Mean nearest-neighbour distance and density of crystals of three elements

Given below are mean nearest-neighbour distance and density of 8 crystals of three elements, as calculated with vdW-DF-cx using SIESTA 5.4.2. No calculation was needed for the mean atomic mass, which follows directly from the formula.

| crystal | mean nearest-neighbour distance (Å) | mean atomic mass (u) | density (g/cm³) |
|---|---|---|---|
| Cu3Ag3Bi2 (Pmm2) | 2.7128 | 116.53 | 10.67 |
| Ta2MoS8 (Cmmm) | 2.3267 | 64.94 | 4.30 |
| NbSeS (P-3m1) | 2.5217 | 67.98 | 5.58 |
| CoNiSi4 (R-3m) | 2.3101 | 38.33 | 4.91 |
| Ti3NbO8 (P2/m) | 1.9686 | 30.37 | 4.69 |
| LiCdBi (half-Heusler) | 2.9510 | 109.44 | 6.89 |
| TaW5N6 (P-6m2) | 2.1926 | 98.68 | 15.88 |
| Al5As4P (R3m) | 2.4474 | 46.56 | 3.38 |

A tendency is seen: as the density rises, the mean atomic mass mostly rises with it. The trend is not followed by CoNiSi4 and Ta2MoS8. The density of CoNiSi4 is higher (4.91 g/cm³, against 4.30 g/cm³ for Ta2MoS8), while the mean atomic mass of CoNiSi4, at 38.33 u, is lower than the 64.94 u of Ta2MoS8. Although the atoms of Ta2MoS8 are heavier than those of CoNiSi4, Ta2MoS8 is the less dense. The reason is the volume per atom: 25.076 Å³ against 12.966 Å³. Density being mass over volume per atom, the larger volume outweighs the heavier atoms. A further exception is found for Ti3NbO8 and Al5As4P: Ti3NbO8 has the higher density (4.69 g/cm³ against 3.38 g/cm³), yet its mean atomic mass is lower than that of Al5As4P (30.37 u against 46.56 u). Volume per atom: 22.883 Å³ for Al5As4P, 10.757 Å³ for Ti3NbO8. This accounts for the lower density of Al5As4P, even though its atoms are heavier, because density is mean atomic mass divided by volume per atom. TaW5N6 has the highest density in the table, at 15.88 g/cm³. Al5As4P has the lowest, at 3.38 g/cm³.